Let's look at 12 crystals of space group Pm that contain nitrogen. We use GPAW with r2SCAN to calculate their volume per atom, lattice parameter b and formation energy, and the table sums them up. Unlike the other columns, the mean atomic mass follows from the formula rather than from the calculations.

| crystal | volume per atom (Å³) | mean atomic mass (u) | b (Å) | formation energy (eV/atom) |
|---|---|---|---|---|
| NbV2CN2 | 10.309 | 39.1 | 2.8054 | −0.870 |
| NbMo3C2N2 | 10.429 | 54.1 | 2.9057 | −0.415 |
| ZrHfTi2Mo2N6 | 10.590 | 53.4 | 3.0680 | −1.389 |
| NbMoCN | 10.611 | 53.7 | 2.9881 | −0.582 |
| NbW2CN2 | 11.131 | 83.4 | 2.8706 | −0.502 |
| Ta2WCN2 | 11.297 | 97.6 | 2.8861 | −0.769 |
| NbWCN | 11.527 | 75.7 | 3.0255 | −0.412 |
| Ta2NbCN2 | 11.655 | 82.5 | 2.9239 | −1.033 |
| Hf2CN | 12.106 | 95.7 | 3.2498 | −1.581 |
| ZrHfN | 15.759 | 94.6 | 3.2736 | −1.375 |
| K2PH4N | 18.074 | 15.9 | 4.2718 | −0.368 |
| Al2In3AsP2N2 | 19.490 | 56.3 | 3.8149 | −0.334 |

When the lattice parameter b goes up, the volume per atom mostly goes up with it. ZrHfTi2Mo2N6 breaks this: its lattice parameter b is 3.0680 Å against 2.8861 Å for Ta2WCN2, so it has the larger lattice parameter b, yet its volume per atom of 10.590 Å³ is smaller than the 11.297 Å³ of Ta2WCN2. The 8 crystals that contain carbon have a mean lattice parameter b of 2.9569 Å, and the others have one of 3.6071 Å.